## Gap between filled and empty levels and outward shift of the neighbours of point defects in crystals that contain sulfur

Here are 19 point defects in crystals that contain sulfur. The columns show gap between filled and empty levels and outward shift of the neighbours. These are calculated values. The method is PBE+D3(BJ), and the program is VASP.

```
crystal      crystal structure                                                                              defect  gap between filled and empty levels (eV)  mean outward shift of neighbours (Å)
W4Se7S                    P3m1                                     S-on-W antisite (site 2 of 4), cell of 36 atoms                                      0.00                                 0.067
WMoS4                    P-6m2  S vacancy (next to 3 Mo), +2% biaxial strain in the (0001) plane, cell of 23 atoms                                      0.00                                −0.018
ZrHf3Se3S5                  Pm                                          Se vacancy (site 3 of 3), cell of 35 atoms                                      0.00                                 0.319
InSb3S6                    R3m                                    S-on-Sb antisite (site 2 of 3), cell of 30 atoms                                      0.00                                −0.027
Sb2TeSeS                   R3m                                    S-on-Sb antisite (6-fold site), cell of 35 atoms                                      0.00                                −0.017
W3MoSeS7                  P3m1                                           W vacancy (site 3 of 3), cell of 47 atoms                                      0.00                                 0.002
Sb2Te2S                     P1                                   Te-on-Sb antisite (site 3 of 6), cell of 30 atoms                                      0.00                                 0.039
Mo4Se3S5                  P3m1                                   Se-on-Mo antisite (site 4 of 4), cell of 36 atoms                                      0.00                                 0.130
W4Se3S5                   P3m1                                    Se-on-W antisite (site 3 of 4), cell of 36 atoms                                      0.00                                 0.167
WMo3Se2S6                 P3m1                                          Mo vacancy (site 3 of 3), cell of 35 atoms                                      0.00                                −0.028
Al4TeSeS2                 P3m1                                          Al vacancy (site 4 of 4), cell of 31 atoms                                      0.00                                −0.247
Hf2Sn2Se5S3                 Pm                                           S vacancy (site 3 of 3), cell of 23 atoms                                      0.00                                 0.074
CrWSe2S2                  P3m1                                                  Cr-on-W antisite, cell of 24 atoms                                      0.10                                −0.077
BiSb3Te5S                   Cm                                          Te vacancy (site 1 of 5), cell of 29 atoms                                      0.15                                −0.236
ZrHf2Se5S                 P3m1                                                        Zr vacancy, cell of 35 atoms                                      0.26                                 0.184
ZnIn2S4                    R3m                                                        Zn vacancy, cell of 27 atoms                                      0.26                                 0.139
Sn2SeS3                   P3m1                                    Se-on-S antisite (site 3 of 6), cell of 36 atoms                                      0.57                                 0.038
Sn4SeS7                     Pm                                    Se-on-S antisite (site 7 of 7), cell of 24 atoms                                      0.80                                 0.017
HfS2                 CdI2 type              Hf vacancy, +1.5% biaxial strain in the (0001) plane, cell of 26 atoms                                      1.17                                −0.022
```

In this set, the outward shift of the neighbours does not follow the gap between filled and empty levels in any clear way. Among these crystals, the Se vacancy in ZrHf3Se3S5 has the largest outward shift of the neighbours. The Al vacancy in Al4TeSeS2 has the smallest one. Group the crystals by whether they contain tellurium. The 4 that do average −0.115 Å in outward shift of the neighbours. The others average 0.064 Å.